This table covers 10 point defects in crystals that contain tungsten. For each, the change in volume per atom, distance to the site's neighbours and maximum gap near the Fermi level were computed with PBEsol. VASP 6.6.1 was used.

```
crystal   crystal structure                      defect  change in volume (%)  mean distance to neighbours (Å)  max. gap near the Fermi level (eV)
K2WO4                  C2/m   V-doped, cell of 28 atoms                −1.185                             1.72                                 4.0
WMoO6                  P4mm   V-doped, cell of 32 atoms                −0.594                             1.82                                 0.2
W3MoO12                Amm2   F-doped, cell of 32 atoms                −0.224                             2.01                                 0.4
MgZnW2O8                 P2   V-doped, cell of 24 atoms                −1.637                             1.92                                 2.6
Lu6WO12                 R-3                     8.33% S                 7.309                             2.59                                 2.5
NiWO4                  P2/c  Fe-doped, cell of 24 atoms                 1.019                             2.03                                 0.3
WSb2O6                  P-1   N-doped, cell of 36 atoms                −0.507                             1.80                                 1.0
ZnWO4                  P2/c  In-doped, cell of 24 atoms                 2.920                             2.16                                 2.9
WO3                  P4/ncc                       25% V                −1.625                             1.81                                 0.4
CaWO4                I4_1/a  Se-doped, cell of 24 atoms                 7.931                             2.33                                 2.4
```

At the top of the range in maximum gap near the Fermi level stands V-doped K2WO4, with 4.0 eV. At the bottom stands V-doped WMoO6, with 0.2 eV. No clear tendency links the maximum gap near the Fermi level to the distance to the site's neighbours in these data.